# Crystals that contain oxygen: band gap and formation energy

Listed below are the band gap and formation energy of 8 crystals that contain oxygen. The numbers come from calculations with r2SCAN as the method and GPAW as the code. Unlike the other columns, the mean atomic mass needs no calculation. It is fixed by the chemical formula.

| crystal | structure | band gap (eV) | mean atomic mass (u) | formation energy (eV/atom) |
|---|---|---|---|---|
| Bi2SeO2 | I4/mmm | 0.8 | 106 | -1.03 |
| Ir2RuWO8 | Cmm2 | 0.0 | 66 | -1.33 |
| SrSn2PbO6 | Fm-3m | 2.4 | 63 | -2.01 |
| TiVO4 | Pnc2 | 0.0 | 27 | -2.91 |
| BaTi2PbO6 | P4/mmm | 2.2 | 54 | -2.93 |
| HfSiO4 | P2 | 5.2 | 45 | -3.14 |
| Sc3InO6 | Pm | 3.3 | 35 | -3.20 |
| La2LuAlO6 | R3 | 4.6 | 58 | -3.46 |

The band gap and the formation energy move mostly in opposite directions: a larger band gap usually goes with a lower formation energy. The tendency does not hold for Bi2SeO2 compared with TiVO4. With 0.8 eV its band gap is larger than the 0.0 eV of TiVO4, while its formation energy of -1.03 eV/atom is higher than -2.91 eV/atom.